### Crystals of space group R3: band gap on the k-point mesh and maximum atomic spin moment

VASP 6.6.1 calculations with PBE+U provided the band gap on the k-point mesh and maximum atomic spin moment of the 8 crystals of space group R3 in the table. Gaps under 0.1 eV are given as zero. The mean atomic mass given in the table derives from the formula alone. The calculations do not indicate which of these crystals can actually be made, and certain of them have been described only in theory.

```
crystal    mean atomic mass (u)  gap on the k-point mesh (eV)  max. spin moment of an atom (μB)
MnZnBi2O6                  63.4                          0.84                              3.16
Mn2NiWO6                   44.8                          2.66                              4.60
MnCr2SbO6                  37.7                          0.00                              4.59
Mn3SbO4F3                  37.1                          2.31                              4.62
Mn3AsO4F3                  32.8                          2.55                              4.62
Na2VTeO6                   32.1                          1.95                              1.00
Ti2VCuO6                   30.6                          0.80                              1.88
Mn3PO4F3                   28.8                          3.31                              4.64
```

The largest and smallest values of the band gap on the k-point mesh are those of Mn3PO4F3 (3.31 eV) and MnCr2SbO6 (0.00 eV). A larger band gap on the k-point mesh tends to accompany a larger maximum atomic spin moment, though not in every case. Contrary to this tendency, the maximum atomic spin moment of Na2VTeO6 (1.00 μB) is smaller than that of MnCr2SbO6 (4.59 μB), even though the band gap on the k-point mesh of Na2VTeO6 (1.95 eV) is larger than that of MnCr2SbO6 (0.00 eV). The band gap on the k-point mesh decreases at every step of the series Mn3PO4F3 3.31 eV, Mn3AsO4F3 2.55 eV, Mn3SbO4F3 2.31 eV, where a single element moves down its group.